Calculated lattice parameter a, density of states near the Fermi level, density and formation energy of crystals of space group P3m1

The table below lists the lattice parameter a, density of states near the Fermi level, density and formation energy of 10 crystals of space group P3m1, all calculated with rVV10 in the unnamed plane-wave code.

```
crystal    a (Å)  DOS within 0.2 eV of the Fermi level (states/eV per atom)  density (g/cm³)  formation energy (eV/atom)
TiSnTe4    4.036                                                       0.64             6.01                     -0.3155
NbSnTe4    3.959                                                       0.87             6.40                     -0.1483
TaMoTe3S   3.562                                                       0.68             7.62                     -0.3259
HfWTe2S2   3.536                                                       0.44             7.81                     -0.6593
WSnS4      3.527                                                       0.26             5.61                     -0.4644
PtMoTe2S2  3.490                                                       0.58             7.51                     -0.2129
Mo2SeS3    3.279                                                       0.44             5.34                     -0.8691
Si3SnPbC3  3.161                                                       0.22             5.92                      0.0103
TaSi2C3    2.905                                                       0.35             6.69                      0.4868
NbSi2C3    2.899                                                       0.38             4.56                      0.4763
```

- In most cases, a crystal with a higher density of states near the Fermi level than another also has a larger lattice parameter a.
- Among the departures from this tendency is Mo2SeS3. Its density of states near the Fermi level of 0.44 states/eV per atom exceeds the 0.26 states/eV per atom of WSnS4, whereas its lattice parameter a (3.279 Å) is smaller than the 3.527 Å found for WSnS4.
- NbSi2C3 and Si3SnPbC3 form one more exception. The density of states near the Fermi level is higher for NbSi2C3 (0.38 states/eV per atom) than for Si3SnPbC3 (0.22 states/eV per atom), whereas the lattice parameter a of NbSi2C3 is smaller, with 2.899 Å against 3.161 Å for Si3SnPbC3.
- The 3 crystals that contain carbon have a mean lattice parameter a of 2.988 Å, compared with 3.627 Å for the rest.